## Calculated density, band gap and lattice parameter a for crystals of the ReO3 type

Density, band gap and lattice parameter a were calculated for 9 crystals of the ReO3 type with LDA in GPAW and are collected below. Mean atomic mass: taken from the formula, not computed.

```
crystal  density (g/cm³)  band gap (eV)  mean atomic mass (u)  a (Å)
Li3N                 1.0          0.916                     9  3.830
ScF3                 2.7          6.376                    25  3.964
MoO3                 4.5          0.000                    36  3.747
WS3                  4.8          0.000                    70  4.605
WSe3                 6.1          0.000                   105  4.852
Cu3N                 6.5          0.000                    51  3.734
WO3                  7.2          0.535                    58  3.764
ReO3                 7.7          0.000                    59  3.701
Au3N                13.2          0.274                   151  4.233
```

Where the mean atomic mass is higher, the density is mostly higher too. Counterexample: mean atomic mass of WS3 is higher than that of Cu3N (70 u, 51 u), yet the density of WS3 is lower (4.8 g/cm³, 6.5 g/cm³). For WS3 the mean atomic mass is higher than for Cu3N, yet WS3 has the lower density. Its atoms occupy 24.41 Å³ each, those of Cu3N 13.01 Å³. WSe3 against WO3 is a further case. The mean atomic mass of WSe3 is higher (105 u against 58 u), while its density, at 6.1 g/cm³, is lower than the 7.2 g/cm³ found for WO3. Although the atoms of WSe3 are heavier than those of WO3, WSe3 is less dense, because each atom takes up more room (28.55 Å³ against 13.33 Å³). Au3N has the highest density in the table, 13.2 g/cm³. Li3N has the lowest, 1.0 g/cm³. Replacing one element down its group does not move the density consistently: WO3 7.2 g/cm³, WS3 4.8 g/cm³, WSe3 6.1 g/cm³.